## Crystals that contain boron and their calculated mean nearest-neighbour distance and formation energy

The table below lists the mean nearest-neighbour distance and formation energy of 13 crystals that contain boron. All values were calculated with WC in Quantum ESPRESSO.

```
crystal      structure  mean nearest-neighbour distance (Å)  formation energy (eV/atom)
ScAl2B3N6         P31m                                 1.66                      −0.972
Sc2BC2          I4/mmm                                 1.77                      −0.649
FeCoB2          P2_1/m                                 1.97                      −0.404
CaB6             Pm-3m                                 1.86                      −0.403
B2PN             P-4m2                                 1.73                      −0.369
CoRuB2          P2_1/m                                 2.06                      −0.277
GaBP2             P3m1                                 2.08                      −0.150
Sc2Ge2B         I4/mmm                                 2.23                      −0.141
GaBAsP            Pmm2                                 2.14                      −0.079
Ga2BSbAs2         P3m1                                 2.29                      −0.037
BAs        zinc blende                                 2.07                      −0.015
BAs           wurtzite                                 2.07                      −0.006
BAs          NiAs type                                 2.31                       0.944
```

Looking down the table, one sees that the mean nearest-neighbour distance mostly follows the formation energy: crystals with a higher formation energy usually have a larger mean nearest-neighbour distance. BAs (wurtzite) is an exception to this trend: its formation energy is higher than that of Sc2Ge2B (−0.006 eV/atom against −0.141 eV/atom), yet its mean nearest-neighbour distance is smaller (2.07 Å against 2.23 Å). B2PN and FeCoB2 are likewise an exception, since B2PN has the higher formation energy, −0.369 eV/atom compared with −0.404 eV/atom, but a mean nearest-neighbour distance that is smaller: 1.73 Å compared with 1.97 Å. The mean formation energy is 0.161 eV/atom for the 5 crystals that contain arsenic and −0.421 eV/atom for all other entries.